## Change in volume per atom and distance to the site's neighbours for point defects in crystals that contain germanium

Here are change in volume per atom and distance to the site's neighbours for 8 point defects in crystals that contain germanium. The calculations used rev-vdW-DF2 and were carried out in VASP 6.6.1.

```
crystal,crystal structure,defect,change in volume (%),mean distance to neighbours (Å)
GeS,Pnma,12.5% Al,-0.973,2.3893
GeSb2Te3S,R3m,"P-doped, cell of 28 atoms",-1.147,2.8401
Ge2As2Te5,P-3m1,"B-doped, cell of 36 atoms",-0.102,2.8073
GeSnSb4Te8,R-3m,12.5% As,-4.681,2.8878
Si2GeSn,P3m1,25% Ga,1.368,2.4980
In2GeTe4,R3m,6.25% Br,0.861,3.1842
ScGe2SbSe5,P3m1,25% Ga,-0.752,2.8246
GaGe2SbTe5,P3m1,"Pb-doped, cell of 36 atoms",0.397,3.1763
```

Sorting by change in volume per atom gives no clear order in distance to the site's neighbours. For the 5 crystals that contain tellurium, the distance to the site's neighbours averages 2.9791 Å. For all others it averages 2.5706 Å.